## Calculated band gap, electron affinity and ionisation energy, films that contain oxygen

Runs in VASP with PBE+D4 gave the band gap, electron affinity and ionisation energy of the 9 films that contain oxygen listed in the table. Geometry: relaxed with PBEsol prior to the calculations recorded here.

```
crystal         crystal structure    film  band gap (eV)  electron affinity (eV)  ionisation energy (eV)
CO2(001)                 P4_12_12   4.2 Å          5.382                     3.8                     9.2
SiO2(0001)                 P3_221  10.9 Å          3.779                     4.6                     8.4
Ga2O3(0001)                  R-3c  11.2 Å          2.849                     4.0                     6.9
Al2O3(001)                   C2/m  10.9 Å          2.825                     3.7                     6.6
Bi2O3(010)                 P2_1/c   8.1 Å          2.412                     2.6                     5.0
Na2LiN3O6(010)               Imm2  15.4 Å          2.182                     2.8                     5.0
GaInO3(0001)                  R-3  18.8 Å          1.754                     4.4                     6.2
MgZnO2(110)                P4/mmm   8.5 Å          1.281                     3.2                     4.5
Au2O3(010)                   Fdd2  12.8 Å          0.257                     6.2                     6.5
```

A larger band gap tended to go with a higher ionisation energy in this table. One case ran the other way: Bi2O3(010), with the larger band gap (2.412 eV against 0.257 eV for Au2O3(010)), had an ionisation energy of 5.0 eV, lower than the 6.5 eV of Au2O3(010). The band gap ranged from 0.257 eV for Au2O3(010) up to 5.382 eV for CO2(001).